## Effective electron mass, minimum direct gap and volume per atom of crystals of two elements

The effective electron mass, minimum direct gap and volume per atom of 11 crystals of two elements were calculated with PBEsol, using Quantum ESPRESSO, and are given in the table. Mean atomic mass is not a calculated result. It follows from the formula.

```
crystal	electron mass (mₑ)	minimum direct gap (eV)	volume per atom (Å³)	mean atomic mass (u)
CuI (zinc blende)	0.142	1.17	26.2	95.22
ZnSe (zinc blende)	0.092	1.24	22.3	72.18
Li3N (P6_3/mmc)	0.329	2.15	8.4	8.71
Ge3N4 (P31c)	0.257	2.27	12.5	39.13
AlP (zinc blende)	0.315	3.13	20.4	28.98
KH (rock salt)	0.502	3.25	21.7	20.05
BeTe (zinc blende)	0.333	3.59	22.0	68.31
CsI (rock salt)	0.338	3.91	55.6	129.91
BiF3 (Fm-3m)	0.527	4.22	11.6	66.49
BeSe (zinc blende)	0.339	4.29	16.9	43.99
P2O5 (Fdd2)	0.550	5.45	13.0	20.28
```

- Crystals with a larger effective electron mass mostly have a larger minimum direct gap, with some exceptions.
- Compare KH and CsI. KH has a larger effective electron mass (0.502 mₑ vs 0.338 mₑ), but its minimum direct gap is smaller: 3.25 eV vs 3.91 eV.
- Effective electron mass spans from 0.092 mₑ for ZnSe to 0.550 mₑ for P2O5.